**Point defects in crystals that contain hafnium: maximum gap near the Fermi level and maximum atomic spin moment**

This table brings together 20 point defects in crystals that contain hafnium and reports their maximum gap near the Fermi level and maximum atomic spin moment, which we compute with PBE in CP2K 2026.2. A prior relaxation with PBEsol supplies the crystal structures for these calculations.

```
crystal     crystal structure                                      defect  max. gap near the Fermi level (eV)  max. spin moment of an atom (μB)
HfTi3O8                  P2/m                   V-doped, cell of 24 atoms                                 1.0                              1.07
Hf2TiVO8                   Pm   O vacancy (site 6 of 8), cell of 23 atoms                                 2.4                              1.07
ZrHfSiGeO8                I-4                  Ta-doped, cell of 48 atoms                                 3.7                              0.94
Cs2HfF6                 P-3m1                 F vacancy, cell of 26 atoms                                 5.8                              0.89
Li8HfO6                   R-3                                     16.7% N                                 3.7                              0.89
HfSiGe2O8                Cmmm                                     6.25% N                                 1.6                              0.87
HfO2                   Pca2_1                                     12.5% N                                 2.5                              0.86
HfSi4GeN8                 I-4                Si vacancy, cell of 27 atoms                                 1.6                              0.86
ZrHfO4                     Pc                   N-doped, cell of 24 atoms                                 2.4                              0.84
Hf3Si3N8                   R3                   C-doped, cell of 28 atoms                                 1.5                              0.83
HfSiO4                   Cmmm                                       25% P                                 0.2                              0.80
Zr3HfO8                 P-4m2  Zr vacancy (site 1 of 2), cell of 47 atoms                                 3.3                              0.74
Ba2ZrHfO6              P4/mmm            F interstitial, cell of 31 atoms                                 2.8                              0.63
Hf3TiO8                 I-42m            F interstitial, cell of 25 atoms                                 1.8                              0.52
HfSiC2                    R3m                Si vacancy, cell of 27 atoms                                 0.5                              0.52
HfTiO4                 Pmn2_1                  Cl-doped, cell of 24 atoms                                 3.0                              0.44
ZrHfTiGeO8                I-4            F interstitial, cell of 25 atoms                                 2.7                              0.25
HfSiGeSnO8               Imm2                  Bi-doped, cell of 48 atoms                                 0.9                              0.21
HfCdAs2O8               I-4m2                  Ge-doped, cell of 36 atoms                                 2.7                              0.13
Hf2SiGeO8                 I-4  Hf vacancy (site 1 of 2), cell of 23 atoms                                 4.6                              0.00
```

The maximum atomic spin moment varies from crystal to crystal without any evident link to the maximum gap near the Fermi level.